## Table of lattice parameter c, mean nearest-neighbour distance and minimum direct gap for crystals with the wurtzite structure

The table lists the lattice parameter c, mean nearest-neighbour distance and minimum direct gap of 11 crystals with the wurtzite structure. All values were calculated with r2SCAN+D3(BJ) in the unnamed code.

```
crystal	c (Å)	mean nearest-neighbour distance (Å)	minimum direct gap (eV)
GaSb	7.0900	2.64	0.453
CdSe	7.0419	2.64	1.143
InP	6.8158	2.54	1.178
CdTe	7.5535	2.82	1.271
AlSb	7.1445	2.66	1.443
CdS	6.7329	2.53	1.670
AlAs	6.5597	2.45	2.346
GaN	5.1684	1.94	2.412
AlP	6.3273	2.36	2.957
MgS	6.4169	2.44	4.226
AlN	4.9605	1.88	4.963
```

The minimum direct gap is largest for AlN and smallest for GaSb. The values are 4.963 eV and 0.453 eV. Sorting by minimum direct gap roughly reverses the order by lattice parameter c. Crystals with a larger minimum direct gap mostly have a smaller lattice parameter c. The trend does not hold for CdTe and GaSb. Minimum direct gap: 1.271 eV for CdTe, 0.453 eV for GaSb. Lattice parameter c: 7.5535 Å for CdTe, 7.0900 Å for GaSb. So CdTe has the larger minimum direct gap, but its lattice parameter c is larger. Going down the group for one element, the minimum direct gap changes direction along the way: CdS 1.670 eV, CdSe 1.143 eV, CdTe 1.271 eV.